# Computed density, effective electron mass and mean nearest-neighbour distance of crystals that contain lead

The table below lists the density, effective electron mass and mean nearest-neighbour distance of 12 crystals that contain lead, all calculated with r2SCAN in the unnamed plane-wave code.

| crystal | structure | density (g/cm³) | electron mass (mₑ) | mean nearest-neighbour distance (Å) |
|---|---|---|---|---|
| CsRbPb2Cl6 | Pmn2_1 | 4.31 | 0.85 | 2.9532 |
| CsRb3Pb4Br12 | Pm | 4.93 | 0.65 | 3.0961 |
| Cu2GePbS4 | I-4 | 5.11 | 0.49 | 2.3518 |
| SrLa4PbO8 | Amm2 | 6.57 | 1.50 | 2.4005 |
| CaPb3F8 | Pm-3m | 6.91 | 1.86 | 2.4463 |
| Ba2ZrPbO6 | P4/mmm | 7.27 | 0.22 | 2.2824 |
| ZrTi2Pb3O9 | Cmmm | 8.12 | 0.75 | 2.0898 |
| ZrTi2Pb3O9 | P4/mmm | 8.13 | 0.79 | 2.1329 |
| BaSn2PbO6 | P4/mmm | 8.15 | 0.25 | 2.2157 |
| HfTiPb2N4 | Cm | 8.54 | 0.47 | 2.0413 |
| ZrHfPb2O6 | Pmm2 | 8.96 | 0.33 | 2.1340 |
| ScTaPb2O6 | P2_1/c | 9.16 | 0.36 | 2.1190 |

The mean nearest-neighbour distances and densities broadly run against each other: where the mean nearest-neighbour distance is larger, the density is mostly lower. One departure concerns ZrHfPb2O6 and ZrTi2Pb3O9 (Cmmm). The mean nearest-neighbour distance is 2.1340 Å for ZrHfPb2O6 and 2.0898 Å for ZrTi2Pb3O9 (Cmmm), while the density is 8.96 g/cm³ and 8.12 g/cm³ respectively, so the density of ZrHfPb2O6 is higher despite the larger mean nearest-neighbour distance. For the 7 entries that contain oxygen, the density averages 8.05 g/cm³. The corresponding mean for the other entries is 5.96 g/cm³. The density is highest for ScTaPb2O6 and lowest for CsRbPb2Cl6, with values of 9.16 g/cm³ and 4.31 g/cm³ respectively.